The density and band gap listed here for 6 crystals with the spinel structure are calculated values. We obtained them with RPBE in Quantum ESPRESSO. Expect the RPBE band gaps to be smaller than measured ones in most cases.

```
crystal  density (g/cm³)  band gap (eV)
MgAl2O4            3.396           5.13
ZnAl2O4            4.362           3.85
Sc2CdO4            4.621           2.80
CdAl2O4            4.925           2.69
Ga2CdO4            6.131           1.62
In2CdO4            6.517           0.97
```

Ranking the crystals by band gap gives the ranking by density turned upside down.